**Table of lattice parameter a and net spin moment per atom for crystals of space group Im-3**

For 11 crystals of space group Im-3 I calculated the lattice parameter a and net spin moment per atom with PBE+U, using VASP. The results are in the table below. Mean atomic masses are not from the calculations but from the formulas.

\begin{tabular}{lrrr}
\hline
crystal & a (Å) & mean atomic mass (u) & net moment per atom (μB) \\
\hline
MgCr3Ni4O12 & 7.318 & 30.35 & 0.600 \\
CaCr4Fe3O12 & 7.474 & 30.38 & 0.200 \\
CaMn4Ni3O12 & 7.323 & 31.39 & 0.300 \\
CaMn4Co3O12 & 7.416 & 31.43 & 1.050 \\
MnNi7O12 & 7.261 & 32.89 & 0.550 \\
SrMn3Ge4O12 & 7.496 & 36.75 & 0.250 \\
SrCo3Rh4O12 & 7.491 & 43.40 & 0.105 \\
Cr4CdSb3O12 & 7.753 & 43.88 & 0.550 \\
GdFe4As12 & 8.342 & 75.28 & 0.356 \\
GdNi4As12 & 8.499 & 75.95 & 0.439 \\
EuOs4Bi12 & 9.844 & 201.21 & 0.401 \\
\hline
\end{tabular}

Knowing the lattice parameter a of a crystal here tells you little about its net spin moment per atom. CaMn4Co3O12 and SrMn3Ge4O12 are close in lattice parameter a, at 7.416 Å and 7.496 Å, yet their net spin moments per atom are 1.050 μB and 0.250 μB. The largest net spin moment per atom in the table belongs to CaMn4Co3O12 (1.050 μB), the smallest to SrCo3Rh4O12 (0.105 μB).

Keep in mind that some of these crystals exist only on paper. Whether all of them can be made is not something these calculations show.